**Crystals of space group Pm-3m that contain selenium: lattice parameter a, density and formation energy**

The 10 crystals of space group Pm-3m that contain selenium in the table below are compared by their lattice parameter a, density and formation energy, which were computed with GPAW at the r2SCAN level.

```
crystal    a (Å)  density (g/cm³)  formation energy (eV/atom)
Li8SeS3   5.7896             1.97                      −1.484
Li8Se3S   5.9351             2.58                      −1.438
Ca3MgSe4  5.8457             3.83                      −2.057
Sr4SeS3   6.1053             3.84                      −2.446
Ca4TeSe3  6.0670             3.90                      −2.175
Mg4TeSe3  5.6085             4.35                      −1.299
Mg3PbSe4  5.7116             5.31                      −1.143
Zn4TeSe3  5.4299             6.49                      −0.415
Cd4TeSe3  5.7874             6.97                      −0.555
MgPb3Se4  6.0451             7.23                      −0.780
```

The formation energy and the density appear to be linked, since a higher formation energy generally comes with a higher density in this set. When Li8SeS3 and Sr4SeS3 are compared, the tendency is reversed: Li8SeS3 has the higher formation energy, −1.484 eV/atom against −2.446 eV/atom, yet its density is lower, 1.97 g/cm³ against 3.84 g/cm³. The two ends of the range of formation energy are Zn4TeSe3, with the highest formation energy of −0.415 eV/atom, and Sr4SeS3, with the lowest formation energy of −2.446 eV/atom.